# Distance to the site's neighbours and change in volume per atom computed for point defects in crystals that contain tin

Below you will find 14 point defects in crystals that contain tin, each with its distance to the site's neighbours and change in volume per atom as calculated in VASP with PBEsol.

| crystal | crystal structure | defect | mean distance to neighbours (Å) | change in volume (%) |
|---|---|---|---|---|
| SnPb2TeSe2 | C2/m | Ga-doped, cell of 30 atoms | 2.974 | -0.7 |
| BaSnO3 | cubic perovskite | Li-doped, cell of 40 atoms | 2.873 | -0.5 |
| InAuSn2 | P-6m2 | 25% Zn | 2.840 | -0.7 |
| Cu2AgSn | Amm2 | 25% As | 2.817 | -1.3 |
| ZrNiSn | half-Heusler | 25% Cu | 2.664 | 1.0 |
| SiSn | Imm2 | 16.7% Ge, −1.2% biaxial strain in the (001) plane | 2.613 | 0.8 |
| Si5Ge2Sn5 | Pmm2 | Ga-doped, cell of 24 atoms | 2.530 | 0.5 |
| Si3Ge3Sn2 | P3m1 | 16.7% Al, −1.5% biaxial strain in the (0001) plane | 2.520 | 1.2 |
| Zn2Sn2AsP3 | C2 | 8.33% S, −1% biaxial strain in the (010) plane | 2.508 | 0.7 |
| Si2Ge3Sn | Cm | 25% Al | 2.495 | 1.5 |
| Si3Ge2SnC2 | Pm | 25% P | 2.379 | 7.0 |
| Hf2SiSnO8 | I-4m2 | In-doped, cell of 48 atoms | 2.000 | 2.4 |
| Si4GeSnC4 | R3m | 8.33% B | 1.990 | 1.7 |
| CdCu2SnO4 | C2/m | 12.5% Zn | 1.871 | 1.2 |

On the whole, the change in volume per atom goes down as the distance to the site's neighbours goes up: where the distance to the site's neighbours is larger, the change in volume per atom is mostly smaller. An example that does not fit is Si3Ge2SnC2 with 25% P, whose distance to the site's neighbours of 2.379 Å is larger than the 1.871 Å of CdCu2SnO4 with 12.5% Zn, while its change in volume per atom, at 7.0 %, is larger than the 1.2 % of CdCu2SnO4 with 12.5% Zn. The change in volume per atom ranges from -1.3 % for Cu2AgSn with 25% As up to 7.0 % for Si3Ge2SnC2 with 25% P.